This table gives calculated maximum shift of a host atom and defect formation energy for 12 point defects in crystals that contain gallium. The method is PBEsol, and the calculations were done in VASP 6.6.1.

```
crystal	crystal structure	defect	max. shift of a host atom (Å)	defect formation energy (eV)
Ga3Sb2As	I-4m2	Sb-on-Ga antisite (next to 4 Sb), cell of 30 atoms	0.262	1.868
AlGaIn2O6	Cm	O vacancy (next to 2 Al and 1 In), cell of 29 atoms	0.519	3.585
AlGa2As2P	Pm	As-on-Ga antisite (site 3 of 4), cell of 24 atoms	0.132	2.092
Ga2PN	R3m	P-on-N antisite, cell of 28 atoms	0.315	-0.446
Al2Ga3InN6	Cm	N vacancy (next to 2 Al and 2 Ga), cell of 35 atoms	0.177	4.514
Al2Ga3InP6	Pmm2	Ga-on-P antisite (site 1 of 6), cell of 24 atoms	0.165	2.542
GaB4P5	Cm	Ga-on-P antisite (site 1 of 5), cell of 30 atoms	0.147	2.354
Ga4SeS3	Pm	Ga interstitial, cell of 33 atoms	0.822	2.035
Ta4GaSe8	F-43m	Se vacancy (3-fold site), cell of 25 atoms	0.166	3.410
LiGaSiO4	C2/m	H interstitial, cell of 29 atoms	0.515	2.278
GaIn3Sb4	Amm2	Sb vacancy (next to 2 Ga and 2 In), cell of 31 atoms	0.718	2.429
AlGaO3	Cm	O vacancy (next to 3 Al), cell of 29 atoms	0.191	6.577
```

Sorted by maximum shift of a host atom, the crystals show no orderly pattern in their defect formation energies. Crystals that contain phosphorus, 4 in all, average 0.190 Å in maximum shift of a host atom, against 0.421 Å for the rest. Among these crystals, the Ga interstitial in Ga4SeS3 has the largest maximum shift of a host atom (0.822 Å) and the As-on-Ga antisite in AlGa2As2P the smallest maximum shift of a host atom (0.132 Å). All defects here are neutral, and their energies refer to exchange of atoms with the pure elements.